## Results on transverse speed of sound and Grüneisen parameter for crystals that contain potassium

So far, 12 crystals that contain potassium have been calculated with PET-OMAD-S in UPET, and their transverse speed of sound and Grüneisen parameter are listed in the table. Only the mean atomic mass does not come from the calculations, since it follows directly from the formula.

```
crystal               mean atomic mass (u)  transverse speed of sound (km/s)  Grüneisen parameter at 300 K
KNaSe (half-Heusler)                    47                              1.67                          1.67
K4Mg4SbP3 (I4mm)                        39                              2.68                          1.26
K2Li2SeS (Imma)                         34                              2.55                          1.32
RbKCl2 (P4/mmm)                         49                              1.90                          1.62
K2MgZnF6 (Fm-3m)                        28                              3.33                          1.40
KYSe2 (R-3m)                            71                              2.41                          1.41
KNa3I4 (Pm-3m)                          77                              1.45                          1.57
K2IBr (P4/mmm)                          71                              1.47                          1.60
Rb3KF4 (Pm-3m)                          46                              2.04                          1.55
K2AgP (Cmcm)                            54                              2.01                          1.39
KCu2Se2 (I4/mmm)                        65                              1.78                          1.62
RbK3Cl4 (Pm-3m)                         43                              2.04                          1.67
```

For transverse speed of sound, the range runs from 1.45 km/s for KNa3I4 up to 3.33 km/s for K2MgZnF6. In general, the mean atomic mass is lower where the transverse speed of sound is higher, with some exceptions. The trend does not hold for KYSe2 and KNaSe. Although KYSe2 has the higher transverse speed of sound (2.41 km/s against 1.67 km/s), its mean atomic mass is higher: 71 u against 47 u. Some of these crystals exist only on paper, and calculations like these do not tell whether all of them can be made.